## Data set of crystals of space group Ibam: volume per atom and lattice parameter b

For 13 crystals of space group Ibam we calculated the volume per atom and lattice parameter b with MACE-MPA-0+D3(BJ), using MACE, and collected the results in the table below. Unlike the other columns, the mean atomic mass does not come from the calculations but from the formula of each crystal.

| crystal | volume per atom (Å³) | b (Å) | mean atomic mass (u) |
|---|---|---|---|
| Ba2SI2 | 43.456 | 13.5296 | 112.1 |
| BeI2 | 32.149 | 11.0327 | 87.6 |
| GeSe2 | 29.035 | 9.3925 | 76.9 |
| SiSe2 | 28.547 | 9.4978 | 62.0 |
| SnS2 | 28.353 | 8.6337 | 60.9 |
| CdCl2 | 27.825 | 12.0907 | 61.1 |
| K2MnS2 | 26.766 | 12.5402 | 39.5 |
| GeS2 | 25.272 | 8.9857 | 45.6 |
| SiS2 | 24.191 | 9.8918 | 30.7 |
| BeCl2 | 22.591 | 9.6191 | 26.6 |
| MgSiO3 | 14.199 | 10.7766 | 20.1 |
| CuSiO3 | 11.508 | 10.0498 | 27.9 |
| Mg7SiN6 | 11.116 | 10.1481 | 20.2 |

- The lattice parameter b ranges from 8.6337 Å for SnS2 to 13.5296 Å for Ba2SI2.
- Within this set, there is no clear link between volume per atom and lattice parameter b.
- A nearly equal volume per atom does not mean a similar lattice parameter b. SnS2 has 28.353 Å³ and 8.6337 Å, CdCl2 has 27.825 Å³ and 12.0907 Å.